Using VASP with PBEsol, the shear modulus and Poisson's ratio were calculated for 9 crystals that contain oxygen, and the results are gathered in the table.

```
crystal,shear modulus (GPa),Poisson's ratio
RuGeO4 (Cmmm),111.2,0.3018
BaZr2PbO6 (P4/mmm),87.5,0.2767
Hf4Zn3SnO12 (Im-3),86.3,0.3149
YBiO3 (P3m1),41.2,0.3595
MgZn3Cd2O6 (P31m),30.6,0.3857
CaPbC2O6 (R-3),25.6,0.3464
CuO (P4_2/mmc),23.4,0.4319
Li8Se3O (Pm-3m),8.3,0.4046
AgNO3 (R3m),5.2,0.4423
```

In this set the shear modulus and the Poisson's ratio pull in opposite directions: where the shear modulus is higher, the Poisson's ratio is mostly lower. Still, there are departures from the trend, such as RuGeO4 and BaZr2PbO6. Here RuGeO4 has the higher shear modulus, at 111.2 GPa against 87.5 GPa, while its Poisson's ratio is higher, at 0.3018 against 0.2767.